For 8 crystals of the NiAs type, the lattice parameter c, minimum direct gap and maximum zone-centre phonon frequency without LO shift given below were calculated with r2SCAN using the unnamed code.

```
crystal  c (Å)  minimum direct gap (eV)  max. phonon at Γ, no LO shift (cm⁻¹)
CdSe      6.66                      0.6                                   163
MnSe      6.27                      1.6                                   217
ZnS       5.88                      2.4                                   303
MgTe      6.86                      2.7                                   307
MgSe      6.42                      3.3                                   374
BaO       6.62                      2.9                                   432
GaN       5.03                      2.3                                   628
AlN       4.84                      5.9                                   805
```

- A higher maximum zone-centre phonon frequency without LO shift tends to go with a larger minimum direct gap, although not in every case.
- Take GaN and MgTe. The maximum zone-centre phonon frequency without LO shift of GaN is higher, 628 cm⁻¹ against 307 cm⁻¹, but its minimum direct gap, 2.3 eV, is smaller than that of MgTe, 2.7 eV.
- AlN shows the highest maximum zone-centre phonon frequency without LO shift in the table (805 cm⁻¹), while CdSe shows the lowest maximum zone-centre phonon frequency without LO shift (163 cm⁻¹).